For 8 crystals of two elements, the table gives the volume per atom and density that HF calculations in VASP 6.6.1 yield. The formula alone fixes the mean atomic mass, so this column does not depend on the calculations.

```
crystal             mean atomic mass (u)  volume per atom (Å³)  density (g/cm³)
GaP (P4/mmm)                        50.3                 18.09             4.62
CdS (rock salt)                     72.2                 22.01             5.45
BN (zinc blende)                    12.4                  5.84             3.53
GaAs (zinc blende)                  72.3                 23.46             5.12
MgO (rock salt)                     20.2                  9.18             3.65
InAs (zinc blende)                  94.9                 28.98             5.44
MnO (rock salt)                     35.5                 11.55             5.10
NbTe (WC type)                     110.3                 21.26             8.61
```

The lowest density belongs to BN (3.53 g/cm³), the highest density to NbTe (8.61 g/cm³). When we move to crystals whose density is higher, the mean atomic mass mostly becomes higher too. Compare CdS with GaAs: the density is 5.45 g/cm³ for CdS and 5.12 g/cm³ for GaAs, while the mean atomic mass is 72.2 u and 72.3 u. So the crystal with the higher density here has the lower mean atomic mass. Density divides the mean atomic mass by the volume per atom. The heavier atoms of GaAs raise the numerator, but its volume per atom of 23.46 Å³, against 22.01 Å³ for CdS, raises the denominator even more, so GaAs is less dense.